Table of band gap and Debye temperature for crystals of space group R-3m

Below are the band gap and Debye temperature of 6 crystals of space group R-3m. Each value was computed with LDA in GPAW.

| crystal | band gap (eV) | elastic Debye temperature (K) |
|---|---|---|
| KYO2 | 3.91 | 491.52 |
| CuScO2 | 2.21 | 461.06 |
| Ba2PI | 0.97 | 186.40 |
| InCuO2 | 0.56 | 344.30 |
| Si3Sn | 0.00 | 415.04 |
| Ti2AlB6 | 0.00 | 1196.72 |

The 3 crystals that contain oxygen have a mean band gap of 2.23 eV. For the others the mean is 0.32 eV. The table shows no clear relation between Debye temperature and band gap.